## Table of band gap, interlayer binding energy, ionisation energy and electron affinity: sheets that contain selenium

Each of the 13 sheets that contain selenium below was calculated with PBE+D3(BJ) in GPAW, and the table gives the resulting band gap, interlayer binding energy, ionisation energy and electron affinity.

| crystal | form | band gap (eV) | binding energy of the two layers (J/m²) | ionisation energy (eV) | electron affinity (eV) |
|---|---|---|---|---|---|
| Sb2Se3 | parallel, Se over a deeper Se | 0.3 | 0.41 | 5.2 | 4.90 |
| HfSe2 | turned 180°, Se over a hollow | 0.5 | 0.43 | 6.1 | 5.54 |
| ZrSeS | turned 180°, S over S | 0.5 | 0.38 | 5.8 | 5.21 |
| Bi2Se3 | parallel, Se over Bi | 0.6 | 0.34 | 5.6 | 5.01 |
| SnSe2 | parallel, Se over a deeper Se | 0.7 | 0.35 | 5.9 | 5.27 |
| BiSbTeSe2 | turned 180°, Se over Se | 0.8 | 0.22 | 5.4 | 4.67 |
| Bi2TeSe2 | turned 180°, Se over Bi | 0.8 | 0.38 | 5.5 | 4.72 |
| PtSe2 | turned 180°, Se over Se | 0.8 | 0.28 | 5.3 | 4.50 |
| InSe | turned 180°, Se over In | 1.1 | 0.29 | 5.7 | 4.55 |
| MoSe2 | turned 180°, Se over a hollow | 1.2 | 0.49 | 5.1 | 3.90 |
| Sc2CdSe4 | parallel, Se over a deeper Se | 1.3 | 0.29 | 5.4 | 4.14 |
| WSe2 | turned 180°, Se over a hollow | 1.4 | 0.51 | 5.0 | 3.60 |
| GaSe | parallel, Se over Ga | 1.5 | 0.29 | 5.5 | 3.98 |

Sorting by electron affinity roughly sorts by ionisation energy as well, in the same direction. Compare Sb2Se3 and GaSe: the electron affinity is 4.90 eV for Sb2Se3 and 3.98 eV for GaSe, while the ionisation energy is 5.2 eV and 5.5 eV. So here the larger electron affinity goes with the lower ionisation energy. No crystal here has an ionisation energy above that of HfSe2, which is 6.1 eV, and none has one below that of WSe2, which is 5.0 eV.